We calculated the bulk modulus, formation energy and transverse speed of sound of 8 crystals that contain gallium with SevenNet-l3i5. The runs were done in SevenNet. The table below collects the results.

| crystal | structure | bulk modulus (GPa) | formation energy (eV/atom) | transverse speed of sound (km/s) |
|---|---|---|---|---|
| YAlGa2O6 | R3 | 163 | −2.484 | 3.523 |
| ScGaCu2O4 | P-6m2 | 144 | −1.831 | 2.997 |
| Y4AlGaN6 | Cm | 114 | −1.266 | 2.817 |
| Y6AlGaC2 | Fm-3m | 81 | −0.488 | 3.060 |
| Al5GaSb5As | Pm | 48 | −0.204 | 2.061 |
| Ca3Al2GaSb | Imm2 | 39 | −0.494 | 2.360 |
| AlGa2Cd3Bi3Te3 | Cm | 35 | −0.207 | 1.386 |
| AlGaCdTe4 | I-4 | 24 | −0.439 | 1.667 |

- YAlGa2O6 has the highest bulk modulus in the table, at 163 GPa. AlGaCdTe4 has the lowest, at 24 GPa.
- In most cases, the crystals with a higher bulk modulus also have a higher transverse speed of sound.
- The trend does not hold for ScGaCu2O4 and Y6AlGaC2. ScGaCu2O4 has a bulk modulus of 144 GPa, which is higher than the 81 GPa of Y6AlGaC2. Its transverse speed of sound of 2.997 km/s is still lower than the 3.060 km/s of Y6AlGaC2.
- The 3 crystals that contain yttrium have a mean bulk modulus of 119 GPa. The remaining crystals average 58 GPa.

Such calculations leave open whether each of these crystals can be made. Some are so far known only on paper.